Here are 9 crystals of space group P-6m2, with their density of states near the Fermi level and Fermi velocity as calculated with PBEsol using CP2K. These values rest on structures that had already been relaxed with a different method, PBE. Of all the numbers in the table, only the mean atomic mass is fixed by the formula instead of calculated.

```
crystal,mean atomic mass (u),DOS within 0.2 eV of the Fermi level (states/eV per atom),mean Fermi velocity (×10⁵ m/s)
TaWN2,98.20,0.412,5.7
TaInS2,89.97,0.362,5.0
CoCuRu2,81.15,0.932,3.9
ZrTaN2,75.05,0.472,3.5
TaCrN2,65.24,0.607,1.9
HfVN2,64.36,0.444,3.3
Co3Cu,60.09,1.015,2.8
FeCo3,58.16,1.032,2.6
Al2CoCu,44.11,0.681,3.7
```

Looking at Fermi velocity alone, TaWN2 leads with 5.7 ×10⁵ m/s, and TaCrN2 trails with 1.9 ×10⁵ m/s. Where the Fermi velocity is higher, the mean atomic mass is mostly higher too. The tendency has exceptions, among them Al2CoCu and TaCrN2. Although the Fermi velocity of Al2CoCu is higher, at 3.7 ×10⁵ m/s against 1.9 ×10⁵ m/s, its mean atomic mass is lower: 44.11 u against 65.24 u.